Computed bulk modulus, density, effective electron mass and transverse speed of sound of crystals that contain phosphorus

We calculated the bulk modulus, density, effective electron mass and transverse speed of sound of 18 crystals that contain phosphorus. The method was PBE, and the program was GPAW 26.7.0. The results fill the table below.

```
crystal,structure,bulk modulus (GPa),density (g/cm³),electron mass (mₑ),transverse speed of sound (km/s)
Ga3As2P,P3m1,67.6,4.686,0.03,3.020
AlIn2As2P,I-4m2,58.9,4.607,0.04,2.637
NaCaIn3P4,P-43m,47.7,3.638,0.07,2.269
AlInAsP,Pmm2,64.5,4.149,0.09,2.902
AlIn3P4,P-43m,66.1,4.141,0.09,2.899
GaP,zinc blende,79.0,3.925,0.09,3.536
Al2TlP3,I-4m2,70.3,4.217,0.12,3.011
Y4P2S3,P-43m,47.7,3.212,0.19,1.752
GaB3P4,P-43m,131.4,3.357,0.25,5.633
K4ZnAsP,R3m,16.3,2.151,0.25,1.931
K2Ca2AsP,P4mm,23.2,2.226,0.26,2.205
Al4SbP3,Amm2,71.2,2.913,0.31,3.742
BP,zinc blende,162.5,2.945,0.31,7.410
Al4AsP3,P-4m2,78.7,2.655,0.31,4.114
Al2AsP,R3m,74.6,2.987,0.33,3.798
AlP,wurtzite,82.7,2.300,0.33,4.440
LiPSe2,Cc,20.1,3.712,0.39,1.928
ZrCoP,half-Heusler,167.9,6.499,2.54,3.583
```

There is a clear trend. A higher bulk modulus tends to come with a higher transverse speed of sound. A few crystals may break it. ZrCoP and Al4AsP3 go against the trend. The bulk modulus is 167.9 GPa for ZrCoP and 78.7 GPa for Al4AsP3. But the transverse speed of sound is 3.583 km/s for ZrCoP and 4.114 km/s for Al4AsP3, so it is lower for ZrCoP. At the top for bulk modulus stands ZrCoP, with 167.9 GPa. At the bottom stands K4ZnAsP, with 16.3 GPa.